Calculations with optB86b-vdW in VASP 6.6.1 gave the band gap and effective electron mass of 8 crystals that contain oxygen, which are listed in the table. Relaxed structures were taken from prior r2SCAN calculations. Unlike the other columns, the mean atomic mass came directly from the formula of each crystal.

| crystal | structure | mean atomic mass (u) | band gap (eV) | electron mass (mₑ) |
|---|---|---|---|---|
| Sc2SiGeO7 | Cm | 27.5 | 4.5 | 2.2 |
| SrCaHf2O6 | I-42m | 58.1 | 4.3 | 0.8 |
| Ba2HfTiO6 | Amm2 | 59.7 | 2.7 | 2.8 |
| Sr2HfTiO6 | Amm2 | 49.8 | 2.5 | 1.9 |
| MgTaNbO6 | P-42_1m | 43.8 | 2.4 | 1.7 |
| BaHfAl2O6 | P4/mmm | 46.6 | 2.1 | 0.6 |
| BaSrTi2O6 | Cm | 41.7 | 2.1 | 0.8 |
| BaCaTi2O6 | P4/mmm | 36.9 | 1.8 | 0.6 |

A larger band gap tended to go with a larger effective electron mass in this table. Not every pair followed it. SrCaHf2O6 had a larger band gap than Sr2HfTiO6 (4.3 eV against 2.5 eV), but an effective electron mass of 0.8 mₑ, which was smaller than the 1.9 mₑ of Sr2HfTiO6.